Here are mean nearest-neighbour distances for 10 crystals that contain iodine. None of these are measured. They were calculated with PBE in VASP 6.6.1. Note on the mass column: it is taken from the formula, not from the calculations.

| crystal | mean nearest-neighbour distance (Å) | mean atomic mass (u) |
|---|---|---|
| CdIBr (P4/nmm) | 3.1639 | 106 |
| Ag2IBr (P4/mmm) | 2.9718 | 106 |
| Ag4AsI (I4/mmm) | 2.9185 | 106 |
| ZnTl2I4 (P2_1) | 2.8911 | 140 |
| Sc2I3Br3 (P-6) | 2.8082 | 89 |
| Na4IN (P-6m2) | 2.7431 | 39 |
| Cs2PdI2F4 (C2/m) | 2.4046 | 78 |
| NiHI (P6_3/mmc) | 1.9241 | 62 |
| MgI2O6 (P2_1) | 1.8629 | 42 |
| AlI3O9 (P6_3) | 1.8417 | 42 |

The mean nearest-neighbour distance ranges from 1.8417 Å for AlI3O9 to 3.1639 Å for CdIBr. Compare mean atomic mass and mean nearest-neighbour distance. In most cases, the crystal with the higher mean atomic mass also has the larger mean nearest-neighbour distance. ZnTl2I4 and CdIBr are one exception. The mean atomic mass of ZnTl2I4 is higher (140 u against 106 u). But its mean nearest-neighbour distance is smaller (2.8911 Å against 3.1639 Å).